### A table of ionisation energy, electron affinity and minimum direct gap for films with (11-20) faces that contain antimony

Using GPAW with PBE, I calculated the ionisation energy, electron affinity and minimum direct gap of 11 films with (11-20) faces that contain antimony, and these are the values. I used structures that had been relaxed beforehand with LDA.

| crystal | crystal structure | film | ionisation energy (eV) | electron affinity (eV) | minimum direct gap (eV) |
|---|---|---|---|---|---|
| Ga4SbAsP2(11-20) | – | 8 Å, As at the surface | 5.01 | 4.043 | 1.23 |
| LiZnSb(11-20) | P6_3mc | 6.5 Å | 4.35 | 4.047 | 0.79 |
| Ga3SbP2(11-20) | P3m1 | 4.0 Å | 5.28 | 3.637 | 1.78 |
| Ga2SbAs(11-20) | – | 8 Å, As at the surface | 5.03 | 3.798 | 1.34 |
| Ga4BiSbP2(11-20) | – | 8 Å, Bi at the surface | 4.57 | 3.741 | 1.19 |
| GaBSbAs(11-20) | R3m | 3.8 Å | 4.97 | 3.787 | 1.34 |
| Ga2SbP(11-20) | – | 8 Å, Sb at the surface | 4.86 | 3.978 | 1.28 |
| AlGa2Sb3(11-20) | P3m1 | 8.6 Å | 4.63 | 4.002 | 1.10 |
| Al2Ga2In2SbAs5(11-20) | – | 8 Å, Sb at the surface | 4.81 | 3.794 | 1.45 |
| AlGaSbAs(11-20) | R3m | 8.3 Å | 4.89 | 4.085 | 1.14 |
| GaSb(11-20) | – | 8 Å, Sb at the surface | 4.77 | 3.812 | 1.32 |

- The electron affinity and the minimum direct gap tend to run against each other: a larger electron affinity mostly comes with a smaller minimum direct gap.
- This does not hold for Ga2SbAs(11-20) and Ga4BiSbP2(11-20). With 3.798 eV against 3.741 eV, Ga2SbAs(11-20) has the larger electron affinity, yet its minimum direct gap is larger: 1.34 eV against 1.19 eV.
- Ga4SbAsP2(11-20) and LiZnSb(11-20) are almost equal in electron affinity, at 4.043 eV and 4.047 eV. Their minimum direct gaps, 1.23 eV and 0.79 eV, are clearly apart.
- The minimum direct gap ranges from 0.79 eV for LiZnSb(11-20) to 1.78 eV for Ga3SbP2(11-20).